For 13 crystals of three elements, the table gives the maximum atomic spin moments as obtained from PBE calculations carried out with VASP. The column with the mean atomic mass is taken from the formula of each crystal rather than computed.

```
crystal,structure,max. spin moment of an atom (μB),mean atomic mass (u)
Ta2FeTc3,P6_3/mmc,1.6,118
MnCdSe2,R3m,4.3,81
YNi5Sn,Pnma,0.0,72
Ti10CrSb5,I422,0.0,71
Ni2Mo3C,P4_132,0.0,70
MnInNi4,P6_3mc,3.7,67
NbNiSi,Pnma,0.0,60
Sc6InCo2,Immm,0.0,56
NiSb2O4,P4_2/mbc,1.6,52
Co2NiB,Pnma,1.2,47
Sr3Ni2O5,Immm,0.3,46
CaMg4Mn,P-6m2,4.1,32
TiVO4,I4_1md,1.0,27
```

If we separate the 3 crystals that contain manganese from the others, their mean maximum atomic spin moment is 4.0 μB against 0.6 μB. If the crystals are sorted by mean atomic mass, their maximum atomic spin moment shows no clear pattern.